### Calculated density, volume per atom and shortest interatomic distance for crystals that contain iron

The density, volume per atom and shortest interatomic distance below were calculated for 10 crystals that contain iron with r2SCAN, using the unnamed plane-wave code.

```
crystal             density (g/cm³)  volume per atom (Å³)  shortest distance (Å)
FeBr3 (ReO3 type)              3.71                 33.06                  2.547
FeGe (rock salt)               6.74                 15.83                  2.511
FeAs (CsCl type)               7.71                 14.09                  2.635
FePt (P4/mmm)                 14.97                 13.92                  2.684
FeS2 (Pnnm)                    4.93                 13.48                  2.216
FeNi3 (Cu3Au type)             8.87                 10.85                  2.485
Fe2Si (P-3m1)                  7.28                 10.62                  2.352
BaMg2FeH8 (P-3m1)              3.37                 10.26                  1.565
FeO (rock salt)                6.15                  9.70                  2.133
Mg2FeH6 (Fm-3m)                2.85                  7.14                  1.545
```

Shortest interatomic distance and density mostly rise together: a larger shortest interatomic distance usually means a higher density. FeBr3 goes against this: its shortest interatomic distance is larger than that of Fe2Si (2.547 Å against 2.352 Å), yet its density is lower (3.71 g/cm³ against 7.28 g/cm³).